For 13 films with (110) faces, the electron affinity, surface energy and mean nearest-neighbour distance given here were calculated with PBE, using GPAW 26.7.0.

| crystal | crystal structure | film | electron affinity (eV) | surface energy (J/m²) | mean nearest-neighbour distance (Å) |
|---|---|---|---|---|---|
| Na2ClF(110) | P4/mmm | 13.3 Å | 1.71 | 0.03 | 2.503 |
| RbKIBr(110) | P4/mmm | 3.5 Å | 1.67 | 0.10 | 3.538 |
| K2IBr(110) | P4/mmm | 14.8 Å | 1.96 | 0.12 | 3.509 |
| KCl(110) | CsCl type | 10.8 Å | 1.35 | 0.18 | 3.279 |
| InAgSe2(110) | I-42d | 8.8 Å | 4.60 | 0.27 | 2.588 |
| TlAs(110) | zinc blende | 13.5 Å | 4.60 | 0.30 | 2.723 |
| NaCl(110) | rock salt | 10.1 Å | 1.98 | 0.32 | 2.766 |
| SnSiO4(110) | C222_1 | 10.5 Å | 5.87 | 0.49 | 1.709 |
| ZnGeAs2(110) | I-42d | 8.1 Å | 4.51 | 0.57 | 2.440 |
| AlP(110) | zinc blende | 13.6 Å | 4.62 | 0.90 | 2.363 |
| NbBO4(110) | I4_1/amd | 6.7 Å | 5.13 | 1.20 | 1.581 |
| NbNO(110) | I4_1md | 7.0 Å | 4.49 | 1.32 | 1.873 |
| Al2O3(110) | C2/m | 8.6 Å | 3.28 | 1.79 | 1.779 |

A tendency can be seen for the mean nearest-neighbour distance to be smaller in those crystals whose electron affinity is larger. The tendency does not hold for InAgSe2(110) and Al2O3(110). With an electron affinity of 4.60 eV, InAgSe2(110) exceeds Al2O3(110) (3.28 eV) in this respect, but its mean nearest-neighbour distance of 2.588 Å is larger than that of Al2O3(110), which is 1.779 Å.